**Table of Poisson's ratio and elastic constant C11 for crystals of three elements**

For 11 crystals of three elements, we calculated the Poisson's ratio and elastic constant C11 with r2SCAN, using the unnamed plane-wave code. The results are collected in the table.

\begin{tabular}{lrrr}
\hline
crystal & structure & Poisson's ratio & C11 (GPa) \\
\hline
ZnNi2Ge & Heusler & 0.39 & 193 \\
Sn2PbO4 & P4\_2/mbc & 0.35 & 57 \\
TaWGe & P3m1 & 0.34 & 253 \\
NiCuRu & P3m1 & 0.31 & 401 \\
LuPtBi & half-Heusler & 0.31 & 161 \\
CsSnBr3 & cubic perovskite & 0.31 & 51 \\
NbWMo2 & Heusler & 0.30 & 476 \\
CaRuO3 & cubic perovskite & 0.30 & 410 \\
Ac2ZnHg & Heusler & 0.29 & 71 \\
KSnSb & P6\_3mc & 0.24 & 49 \\
TaW2C3 & P-6m2 & 0.23 & 654 \\
\hline
\end{tabular}

In this table, the Poisson's ratio and the elastic constant C11 show no clear relation. Of all crystals in the table, TaW2C3 has the highest elastic constant C11 (654 GPa), and KSnSb has the lowest elastic constant C11 (49 GPa).